This table contains 16 films with (001) faces together with their density of states near the Fermi level, mean nearest-neighbour distance and work function, each calculated with PBEsol as implemented in Quantum ESPRESSO 7.5.

```
crystal         crystal structure                     film  DOS within 0.2 eV of the Fermi level (states/eV per atom)  mean nearest-neighbour distance (Å)  work function (eV)
MgCo2O3(001)                    –  12 Å, Mg at the surface                                                       1.00                                2.049                2.92
FeCo2(001)                 I4/mmm                   21.3 Å                                                       1.03                                2.437                4.71
Al2Cu(001)                      –  12 Å, Cu at the surface                                                       0.36                                2.599                4.20
LaYS2(001)                      –  11 Å, La at the surface                                                       0.47                                2.738                2.11
Ti4NbN5(001)                 Immm                    7.5 Å                                                       0.57                                2.007                3.10
CaZnAg(001)                  C2/m                   10.6 Å                                                       0.59                                2.749                2.99
Ga2Cu(001)                 P4/mmm                    5.8 Å                                                       0.49                                2.616                4.47
HfTi2V2N5(001)               Immm                   15.0 Å                                                       0.62                                2.034                3.03
IrS2(001)                    Pa-3                    8.5 Å                                                       0.46                                2.285                5.05
CaBi2(001)                   Cmcm                   11.3 Å                                                       0.61                                3.202                3.83
ReTe2(001)                   Pa-3                   13.1 Å                                                       0.61                                2.638                4.63
AgW2(001)                    Fmmm                    6.9 Å                                                       0.96                                2.694                5.64
MoGe2(001)                      –   8 Å, Ge at the surface                                                       0.70                                2.644                4.46
CuAg(001)                       –   9 Å, Ag at the surface                                                       0.29                                2.556                4.57
PdF2(001)                  rutile                    8.7 Å                                                       0.82                                2.021                5.49
MoAs(001)                    Pnma                    6.4 Å                                                       0.99                                2.540                4.66
```

The largest work function in the table is found for AgW2(001), with 5.64 eV. The smallest work function is that of LaYS2(001), with 2.11 eV. Within this table, the density of states near the Fermi level cannot be inferred from the work function. The two show no clear trend. The work function is almost equal for FeCo2(001) and ReTe2(001), at 4.71 eV and 4.63 eV. The density of states near the Fermi level, in contrast, is 1.03 states/eV per atom for FeCo2(001) and 0.61 states/eV per atom for ReTe2(001).